Below are 6 films that contain selenium. For each one, SIESTA 5.4.2 calculations at the PBEsol+D3(BJ) level give the electron affinity, ionisation energy and minimum direct gap shown. All calculations use geometries relaxed beforehand with PBEsol.

\begin{tabular}{lrrrrr}
\hline
crystal & crystal structure & film & electron affinity (eV) & ionisation energy (eV) & minimum direct gap (eV) \\
\hline
ZnCd3Se4(010) & Cm & 4.2 Å & 3.34 & 5.911 & 2.6 \\
Cd2SeS(010) & Pmc2\_1 & 21.9 Å & 4.60 & 5.683 & 1.1 \\
Zn3Hg3Se4S2(100) & – & 11 Å, S at the surface & 4.36 & 5.529 & 1.2 \\
ZnHgSe2(100) & – & 11 Å, Se at the surface & 4.32 & 5.409 & 1.1 \\
Zn3Hg3Te2Se4(100) & – & 11 Å, Te at the surface & 4.13 & 4.794 & 0.7 \\
Na3AlGeSe(010) & Ima2 & 20.6 Å & 1.64 & 2.145 & 0.7 \\
\hline
\end{tabular}

In general, a larger minimum direct gap goes with a higher ionisation energy in this table. Zn3Hg3Se4S2(100) and Cd2SeS(010) go against the tendency. The minimum direct gap of Zn3Hg3Se4S2(100) is larger (1.2 eV, compared with 1.1 eV), and still its ionisation energy is lower: 5.529 eV compared with 5.683 eV.